Here we collect the change in volume per atom and distance to the site's neighbours of 11 point defects in crystals that contain niobium. Every value was calculated with MACE-MPA-0, using MACE 0.3.16.

```
crystal     crystal structure                      defect  change in volume (%)  mean distance to neighbours (Å)
TiNbO4                   Imm2                       25% N                  −1.1                            1.991
Nb6InSn                  Pm-3  Al-doped, cell of 32 atoms                  −1.0                            2.883
TaNb2N3                  Amm2                       20% W                  −0.5                            2.215
NbCr2             cubic Laves                    12.5% Ta                  −0.1                            2.909
BaSrNb2O6               Fm-3m   N-doped, cell of 30 atoms                  −0.1                            1.994
TaNb2AsP2                  Cm  Si-doped, cell of 36 atoms                   0.5                            2.582
Nb3Sb                   Pm-3n  Zr-doped, cell of 32 atoms                   0.5                            3.119
Nb2AlC               P6_3/mmc                       25% B                   0.7                            2.239
TaNbCo4                 P-3m1                    16.7% Zr                   0.8                            2.859
ZrHf3Nb4N8              P-6m2   B-doped, cell of 32 atoms                   1.1                            2.269
YNbO4                    C2/c                     12.5% N                   1.6                            1.925
```

The distance to the site's neighbours does not follow the change in volume per atom in any obvious way across this set of crystals. The mean distance to the site's neighbours is 1.970 Å among the 3 crystals that contain oxygen, compared with 2.634 Å among the rest. No crystal here goes above the distance to the site's neighbours of Zr-doped Nb3Sb, which is 3.119 Å, or below that of YNbO4 with 12.5% N, which is 1.925 Å.